The table lists distance to the site's neighbours and maximum gap near the Fermi level for 11 point defects in crystals that contain phosphorus, all calculated with r2SCAN+D4 in the unnamed plane-wave code.

| crystal | crystal structure | defect | mean distance to neighbours (Å) | max. gap near the Fermi level (eV) |
|---|---|---|---|---|
| Mg2Si2AsP3 | C2 | 16.7% S | 2.4859 | 1.20 |
| CuPN2 | I-42d | Ga-doped, cell of 32 atoms | 1.8849 | 2.24 |
| Al4SbAs2P | P-42m | N-doped, cell of 64 atoms | 2.0168 | 0.77 |
| AlGaIn2P4 | Pm | 6.25% Si | 2.4789 | 1.43 |
| Ga7As3P4 | R3 | In-doped, cell of 28 atoms | 2.5447 | 1.65 |
| AlGaInP3 | P3m1 | Mg-doped, +1% biaxial strain in the (0001) plane, cell of 24 atoms | 2.4887 | 1.42 |
| Ga3AsP2 | Cm | Se-doped, cell of 36 atoms | 2.5296 | 1.68 |
| Ga5InP6 | Cm | As-doped, cell of 24 atoms | 2.4592 | 1.68 |
| AlIn4As2P3 | R3m | Si-doped, cell of 30 atoms | 2.5413 | 0.74 |
| Al4Ga2As3P3 | P3m1 | Be-doped, cell of 48 atoms | 2.2470 | 1.53 |
| CdP2 | Pna2_1 | Au-doped, cell of 24 atoms | 2.4650 | 1.48 |

The largest maximum gap near the Fermi level was found for Ga-doped CuPN2, at 2.24 eV. The smallest maximum gap near the Fermi level was that of Si-doped AlIn4As2P3, at 0.74 eV. The data gave no sign of a clear link between maximum gap near the Fermi level and distance to the site's neighbours.